Calculated quantities: density of states near the Fermi level and work function. Set: 8 films with (11-20) faces. Method: PBEsol. Program: unnamed code.

```
crystal	crystal structure	film	DOS within 0.2 eV of the Fermi level (states/eV per atom)	work function (eV)
Hf2TaSi3C6(11-20)	–	10 Å, Ta at the surface	0.228	3.9
Ta2N(11-20)	P-31m	7.9 Å	0.555	3.9
CoCuAg(11-20)	P3m1	6.6 Å	0.868	4.4
ZrHfNbN3(11-20)	P3m1	4.8 Å	0.515	3.6
TiNbC(11-20)	P3m1	7.6 Å	0.825	3.3
V2Ru3Ge2(11-20)	R3m	6.2 Å	0.845	4.6
CuAuSn2(11-20)	P-6m2	8.5 Å	0.376	4.5
InCuO2(11-20)	P3m1	8.6 Å	0.576	4.7
```

Of all entries, InCuO2(11-20) has the largest work function, 4.7 eV, and TiNbC(11-20) the smallest, 3.3 eV. From these data, no systematic connection between density of states near the Fermi level and work function can be stated.